Table of band gaps for crystals of space group P-4m2

The table lists the band gaps of 8 crystals of space group P-4m2, calculated with rSCAN in VASP 6.6.1. Before these calculations, the structures had been relaxed using PBEsol. The mean atomic mass column is derived from the formula, not from the calculations.

```
crystal   mean atomic mass (u)  band gap (eV)
LuTaO4                   69.99          2.930
YTaO4                    55.64          2.834
AlGa7P8                  47.68          1.799
AlGa7As8                 69.65          1.095
AlGa7Sb8                 93.07          0.586
FePd3Pt4                144.43          0.000
CuAsSe2                  74.10          0.000
AlGa7Bi8                136.68          0.000
```

Where the mean atomic mass is higher, the band gap is usually smaller, although the relation is not strict. Compare LuTaO4 and AlGa7P8: the mean atomic mass is higher for LuTaO4 (69.99 u as opposed to 47.68 u), yet the band gap of LuTaO4 is larger, at 2.930 eV against 1.799 eV. A similar mean atomic mass does not guarantee a similar band gap: LuTaO4 and AlGa7As8 have a mean atomic mass of 69.99 u and 69.65 u, but a band gap of 2.930 eV and 1.095 eV. The band gap decreases steadily through AlGa7P8 1.799 eV, AlGa7As8 1.095 eV, AlGa7Sb8 0.586 eV, AlGa7Bi8 0.000 eV, where a single element is exchanged for the next one down the group.